# Computed Debye temperature and Young's modulus of crystals of space group P6_3/mmc

For 10 crystals of space group P6_3/mmc, Debye temperature and Young's modulus were calculated with PBEsol in SIESTA. The table sums up what came out.

| crystal | elastic Debye temperature (K) | Young's modulus (GPa) |
|---|---|---|
| AlN | 915 | 305.35 |
| Si | 610 | 144.18 |
| ScInO3 | 485 | 165.65 |
| Li3As | 468 | 74.68 |
| CdWN2 | 398 | 225.52 |
| Na3P | 353 | 41.32 |
| Li3Sb | 346 | 56.77 |
| BaLiPdH3 | 274 | 51.30 |
| Sn | 204 | 57.60 |
| Na3Bi | 187 | 29.23 |

In most cases a higher Young's modulus goes along with a higher Debye temperature. Sn and Na3P are a case where it does not hold. Sn has 57.60 GPa for Young's modulus and Na3P has 41.32 GPa, yet the Debye temperature of Sn is lower, at 204 K against 353 K. Likewise, CdWN2 has a higher Young's modulus than Si (225.52 GPa against 144.18 GPa), but a Debye temperature that is lower (398 K against 610 K).